For 7 single layers that contain sulfur we calculated the ionisation energy and minimum direct gap with PBEsol in GPAW, and the results are gathered in the table below. These calculations start from structures that had already been relaxed with r2SCAN.

```
crystal   ionisation energy (eV)  minimum direct gap (eV)
WSeS                       5.411                    1.643
Al3TeSeS                   5.453                    1.731
Ga3TeSeS                   5.455                    1.815
In3TeSeS                   5.606                    1.488
W2MoS6                     5.798                    1.573
BiSbS3                     5.828                    1.268
Zr2SeS3                    6.697                    0.975
```

On the whole, the minimum direct gap runs against the ionisation energy: where the ionisation energy is higher, the minimum direct gap tends to be smaller. The tendency does not hold for Ga3TeSeS and WSeS. Although the ionisation energy of Ga3TeSeS is higher (5.455 eV against 5.411 eV), its minimum direct gap is larger than that of WSeS (1.815 eV against 1.643 eV). If we separate out the 3 crystals that contain tellurium, their mean minimum direct gap is 1.678 eV, against 1.365 eV for the remainder of the table.